Calculations with HSE06 in the unnamed plane-wave code gave the minimum direct gaps shown below for 15 crystals that contain gallium. The crystal structures were relaxed beforehand with a different method, PBEsol. The mean atomic mass is given for reference. It comes from the formula, not from the calculations.

```
crystal	structure	minimum direct gap (eV)	mean atomic mass (u)
LiMg6GaO8	P4/mmm	4.853	21.9
Al4GaN5	R3m	4.495	24.8
ScAl2GaO6	R3	6.647	26.5
ScAlGa2O6	Cm	5.151	30.7
Sc6GaN7	C2/m	1.869	31.3
Sc5GaN6	C2/m	1.497	31.5
Sc3Ga2N5	Immm	2.241	34.4
AlGa2N3	Imm2	3.755	34.7
MnGa2O4	spinel	3.129	36.9
ScGa2InO6	R3	4.591	39.5
AlGa2InAsP3	Cm	2.268	56.1
Al2GaInSe6	Cm	1.412	71.2
Al4GaSb5	R3m	1.385	78.6
Ga3Sb2P	I-4m2	0.836	80.6
GaAlSb2	R3m	1.040	85.1
```

The minimum direct gap is largest for ScAl2GaO6, at 6.647 eV, and smallest for Ga3Sb2P, at 0.836 eV. The minimum direct gap and the mean atomic mass tend to move in opposite directions. Where the minimum direct gap is larger, the mean atomic mass is mostly lower. The tendency does not hold for ScGa2InO6 and Sc6GaN7. Although ScGa2InO6 has the larger minimum direct gap, 4.591 eV against 1.869 eV, its mean atomic mass of 39.5 u is higher than the 31.3 u of Sc6GaN7. Averaged over the 5 crystals that contain oxygen, the minimum direct gap is 4.874 eV. Over the remaining crystals it is 2.080 eV.